# Minimum direct gaps for a set of crystals of space group R-3m that contain nitrogen

This table holds calculated minimum direct gaps for 9 crystals of space group R-3m that contain nitrogen. The method is PW91, the program FLEUR MaX-R8.1. All structures had first been relaxed, using PBEsol. Mean atomic masses are taken from the formulas, not from the calculations.

\begin{tabular}{lrr}
\hline
crystal & mean atomic mass (u) & minimum direct gap (eV) \\
\hline
Sc3AlN4 & 27 & 1.51 \\
Sc4AlN5 & 28 & 1.30 \\
GaAlN2 & 31 & 2.84 \\
ScGaN2 & 36 & 2.91 \\
Sc4InN5 & 36 & 1.42 \\
Sc3InN4 & 38 & 1.66 \\
InAlN2 & 42 & 2.36 \\
YGaN2 & 47 & 1.96 \\
GaInN2 & 53 & 0.69 \\
\hline
\end{tabular}

At 2.91 eV, the minimum direct gap of ScGaN2 is the largest in the table. At 0.69 eV, that of GaInN2 is the smallest. In this table, minimum direct gap and mean atomic mass show no clear relation.